## Calculated maximum shift of a host atom, maximum gap near the Fermi level and outward shift of the neighbours of scandium vacancies in crystals that contain nitrogen

The table lists the maximum shift of a host atom, maximum gap near the Fermi level and outward shift of the neighbours of 11 scandium vacancies in crystals that contain nitrogen. All values were calculated with PBEsol in the unnamed plane-wave code.

```
crystal,crystal structure,defect,max. shift of a host atom (Å),max. gap near the Fermi level (eV),mean outward shift of neighbours (Å)
ScAl2InN4,I-4,"Sc vacancy, cell of 31 atoms",0.391,1.09,0.4
ScInN2,Cm,"Sc vacancy (site 2 of 3), cell of 35 atoms",0.360,1.10,0.2
Y3Sc4GaN8,Pmmm,"Sc vacancy, cell of 31 atoms",0.311,0.50,0.2
YSc3AlN5,Cm,"Sc vacancy (site 3 of 3), cell of 49 atoms",0.227,0.51,0.2
Sc3AlIn2N6,P31m,"Sc vacancy, cell of 35 atoms",0.232,1.00,0.2
Sc4AlInN6,C2/m,"Sc vacancy (site 2 of 2), cell of 47 atoms",0.195,1.27,0.2
Sc6InN7,C2/m,"Sc vacancy (site 1 of 3), cell of 27 atoms",0.155,0.94,0.1
Sc5InN6,P2/m,"Sc vacancy (site 2 of 3), cell of 23 atoms",0.138,1.07,0.1
Sc3AlGaN5,Cm,"Sc vacancy (site 2 of 3), cell of 29 atoms",0.165,1.32,0.1
Sc7AlN8,C2/m,"Sc vacancy (site 1 of 4), cell of 31 atoms",0.158,0.51,0.1
ScAlN2,Pmmm,"Sc vacancy, +1.6% biaxial strain in the (100) plane, cell of 63 atoms",0.465,0.99,0.1
```

The maximum gap near the Fermi level ranges from 0.50 eV for the Sc vacancy in Y3Sc4GaN8 to 1.32 eV for the Sc vacancy in Sc3AlGaN5. Here the maximum gap near the Fermi level does not follow the outward shift of the neighbours in any clear pattern. 6 crystals in the table contain indium. Their mean maximum gap near the Fermi level is 1.08 eV. The others average 0.77 eV.